Table of minimum optical phonon frequency, density and maximum zone-centre phonon frequency without LO shift for crystals that contain gold

Calculations with PET-OMAD-S in UPET gave the minimum optical phonon frequency, density and maximum zone-centre phonon frequency without LO shift of the 8 crystals that contain gold listed here. The column of mean atomic masses was obtained from the formulas, not from the calculations.

| crystal | min. optical phonon at Γ (cm⁻¹) | mean atomic mass (u) | density (g/cm³) | max. phonon at Γ, no LO shift (cm⁻¹) |
|---|---|---|---|---|
| Zn2InAuSe4 (I-42m) | 10.2 | 95 | 6.39 | 216.0 |
| CuAu2PS4 (I-4) | −27.9 | 77 | 6.74 | 439.6 |
| AuCSN (R3m) | −64.2 | 64 | 5.10 | 2165.3 |
| AuIrMo6 (Pm-3) | 82.7 | 121 | 13.09 | 242.5 |
| CuAu2Sn3 (P-3m1) | 32.8 | 136 | 10.72 | 211.1 |
| HfAuSiP (P4/nmm) | −79.2 | 109 | 11.00 | 303.7 |
| Cu3AuSn4 (C2/m) | 50.7 | 108 | 9.27 | 223.9 |
| Na4Au2SeC (Amm2) | 24.6 | 72 | 5.95 | 573.2 |

The crystals with the higher mean atomic mass generally had the lower maximum zone-centre phonon frequency without LO shift. The tendency did not hold for AuIrMo6 and Zn2InAuSe4. With a higher mean atomic mass (121 u against 95 u), AuIrMo6 nevertheless had the higher maximum zone-centre phonon frequency without LO shift of the two (242.5 cm⁻¹ against 216.0 cm⁻¹).

Imaginary frequencies were listed as negative numbers in the phonon table. Where one appeared, the structure was not stable in the form given.